### Lattice parameter c and longitudinal speed of sound in a set of crystals of space group P6mm that contain germanium

The table lists 6 crystals of space group P6mm that contain germanium with their lattice parameter c and longitudinal speed of sound, calculated with PET-OMat-S in UPET. Some of the crystals here exist only on paper. Calculations of this type do not decide whether they can be made.

| crystal | c (Å) | longitudinal speed of sound (km/s) |
|---|---|---|
| ZrCo6Si5Ge | 7.57 | 7.2 |
| YV3Mn3Ge6 | 8.30 | 6.1 |
| ZrCo6SiGe5 | 7.77 | 6.1 |
| HfCo6SiGe5 | 7.77 | 5.8 |
| YTa3Mn3Ge6 | 8.43 | 5.0 |
| YHf3Mn3Ge6 | 8.41 | 4.5 |

YTa3Mn3Ge6 has the largest lattice parameter c in the table, 8.43 Å, and ZrCo6Si5Ge the smallest, 7.57 Å. A higher longitudinal speed of sound tends to go with a smaller lattice parameter c in this table. For YV3Mn3Ge6 and HfCo6SiGe5, the longitudinal speed of sound is 6.1 km/s and 5.8 km/s, and the lattice parameter c is 8.30 Å and 7.77 Å. Here the crystal with the higher longitudinal speed of sound has the larger lattice parameter c, against the tendency. The 3 crystals that contain silicon have a mean lattice parameter c of 7.70 Å, the others one of 8.38 Å.